## Table of band gaps for crystals of two elements

Using SIESTA 5.4.2 with PBE+D3, we calculated the band gaps for 10 crystals of two elements. The table shows what came out. The calculations start from structures that had already been relaxed with PBEsol. Note for the mean atomic mass: it comes from the formula alone, not from the calculations.

\begin{tabular}{lrr}
\hline
crystal & mean atomic mass (u) & band gap (eV) \\
\hline
CdTe (P3\_121) & 120.00 & 0.3 \\
In2Se3 (P6\_1) & 93.31 & 1.1 \\
GaP (wurtzite) & 50.35 & 1.4 \\
AlAs (zinc blende) & 50.95 & 1.5 \\
Ge3N4 (P31c) & 39.13 & 2.3 \\
MgTe (zinc blende) & 75.95 & 2.6 \\
GeO2 (P4\_12\_12) & 34.88 & 3.4 \\
Si3N4 (P31c) & 20.04 & 4.6 \\
MgO (rock salt) & 20.15 & 4.7 \\
SiO2 (P4\_32\_12) & 20.03 & 5.7 \\
\hline
\end{tabular}

The band gap and the mean atomic mass mostly move in opposite directions here. Not every pair fits. MgTe has a band gap of 2.6 eV and GaP one of 1.4 eV, so the band gap of MgTe is larger, but the mean atomic mass of MgTe is higher: 75.95 u, compared with 50.35 u for GaP.

Band gaps calculated with PBE+D3 are usually smaller than measured ones.